# A survey of substitution energy, change in volume per atom and distance to the site's neighbours in lead-doped crystals that contain tellurium

For 14 lead-doped crystals that contain tellurium, the substitution energy, change in volume per atom and distance to the site's neighbours were calculated with r2SCAN, using the unnamed code. The results are collected in the table that follows.

```
crystal      crystal structure                      defect  substitution energy (eV)  change in volume (%)  mean distance to neighbours (Å)
NbAu3Te4                 P-43m  Pb-doped, cell of 32 atoms                       1.5                   6.4                            3.054
Ga2TeS2                 I4_1md  Pb-doped, cell of 30 atoms                       1.7                   3.3                            2.799
Ga2Ag2TeS3                  C2  Pb-doped, cell of 32 atoms                       1.7                   3.0                            2.759
GaCuTe2                  I-42d  Pb-doped, cell of 32 atoms                       1.1                   2.7                            2.967
Sc2Ge2Te4Se                 Cm  Pb-doped, cell of 36 atoms                       2.7                   2.6                            3.141
Bi2TeO2                 I4/mmm  Pb-doped, cell of 25 atoms                      −0.2                   2.3                            2.512
Ga2Ag2TeSe3               Fmm2  Pb-doped, cell of 32 atoms                       1.0                   2.2                            2.973
In3AgP2Te2               P-4m2  Pb-doped, cell of 32 atoms                       1.3                   1.3                            2.862
AgInTe2                  I-42d  Pb-doped, cell of 32 atoms                       1.0                   1.3                            3.005
Ga2Te5                    I4/m  Pb-doped, cell of 56 atoms                       1.0                   1.2                            2.996
Mg2InAgTe4               I-42m  Pb-doped, cell of 40 atoms                       1.1                   1.1                            3.008
InTe                 rock salt  Pb-doped, cell of 32 atoms                       0.0                   1.1                            3.183
GaInTe2                   R-3m  Pb-doped, cell of 52 atoms                       0.1                   0.7                            3.167
La4InTe3                I4/mmm  Pb-doped, cell of 32 atoms                      −0.7                   0.2                            3.270
```

- The spread in change in volume per atom is bounded by Pb-doped La4InTe3, at 0.2 %, and Pb-doped NbAu3Te4, at 6.4 %.
- Broadly speaking, substitution energy and change in volume per atom increase together in this table.
- The trend fails for Pb-doped Mg2InAgTe4 against Pb-doped Bi2TeO2: Pb-doped Mg2InAgTe4 leads in substitution energy (1.1 eV against −0.2 eV), but its change in volume per atom is smaller (1.1 % against 2.3 %).
- The 6 crystals that contain indium have a mean change in volume per atom of 1.0 %, the others one of 3.0 %.